Fermi velocity, volume per atom and formation energy of crystals that contain nickel

Calculated Fermi velocity, volume per atom and formation energy for 17 crystals that contain nickel (rSCAN, VASP).

| crystal | structure | mean Fermi velocity (×10⁵ m/s) | volume per atom (Å³) | formation energy (eV/atom) |
|---|---|---|---|---|
| NiSb | zinc blende | 7.20 | 22.60 | 0.213 |
| NiSb | rock salt | 9.21 | 17.73 | 0.043 |
| TiNiSb | half-Heusler | 2.76 | 17.18 | -0.558 |
| NiSb | NiAs type | 6.72 | 17.08 | -0.260 |
| NiSe | NiAs type | 4.12 | 15.14 | -0.268 |
| TiNiWMo | F-43m | 2.82 | 14.43 | -0.026 |
| Ni2AuSn | Heusler | 7.10 | 14.40 | -0.088 |
| TiNiRuW | F-43m | 2.27 | 13.95 | -0.084 |
| Al2NiAg | Heusler | 11.01 | 13.81 | -0.253 |
| Al2NiPt | Heusler | 8.31 | 13.16 | -0.863 |
| NiSi2 | fluorite | 6.79 | 12.99 | -0.329 |
| NbNi2Rh | P4/mmm | 2.53 | 12.87 | -0.377 |
| InNi3 | Cu3Au type | 2.97 | 12.63 | -0.050 |
| Al2NiRh | Heusler | 5.06 | 12.60 | -0.865 |
| NiCu3 | Cmmm | 4.95 | 11.15 | 0.019 |
| NiCu | CsCl type | 2.11 | 10.89 | 0.111 |
| NiCu | R-3m | 4.07 | 10.84 | 0.038 |

Plotted against the Fermi velocity, the formation energy would show no clear pattern for these entries. NiSb (zinc blende) has the highest formation energy, at 0.213 eV/atom. Al2NiRh has the lowest, at -0.865 eV/atom.